## Table of maximum zone-centre phonon frequency without LO shift and density for crystals of space group P4/mmm

Below are maximum zone-centre phonon frequency without LO shift and density of 12 crystals of space group P4/mmm. We calculated them with MACE at the MACE-MPA-0 level.

```
crystal      max. phonon at Γ, no LO shift (cm⁻¹)  density (g/cm³)
ZrHfZn2O6                                   775.7              5.9
Ba2LaVCu2O8                                 591.5              6.3
AlCu                                        241.0              5.6
K2TaSbO6                                    770.7              6.1
Mn2FeNi                                     229.7              7.8
V3Zn8Pd                                     244.6              7.6
TaWGe2                                      225.4             12.4
MnFeMo2                                     192.1              9.4
Ca6As2TeC                                   310.4              2.8
Ti2CoMo                                     278.9              7.2
MnFe2Co2Ni                                  240.8              8.0
Hf2NiRu                                     144.6             12.9
```

Of all entries, ZrHfZn2O6 has the highest maximum zone-centre phonon frequency without LO shift, 775.7 cm⁻¹. Hf2NiRu has the lowest one, 144.6 cm⁻¹. The maximum zone-centre phonon frequency without LO shift and the density tend to move in opposite directions.

Compare Ba2LaVCu2O8 (maximum zone-centre phonon frequency without LO shift 591.5 cm⁻¹, density 6.3 g/cm³) with AlCu (maximum zone-centre phonon frequency without LO shift 241.0 cm⁻¹, density 5.6 g/cm³). Here the crystal with the higher maximum zone-centre phonon frequency without LO shift has the higher density. Mn2FeNi has a maximum zone-centre phonon frequency without LO shift of 229.7 cm⁻¹ and TaWGe2 one of 225.4 cm⁻¹. Their density values, 7.8 g/cm³ and 12.4 g/cm³, lie well apart. 3 crystals in the table contain oxygen. Their mean maximum zone-centre phonon frequency without LO shift is 712.6 cm⁻¹, compared with 234.2 cm⁻¹ for the remaining ones.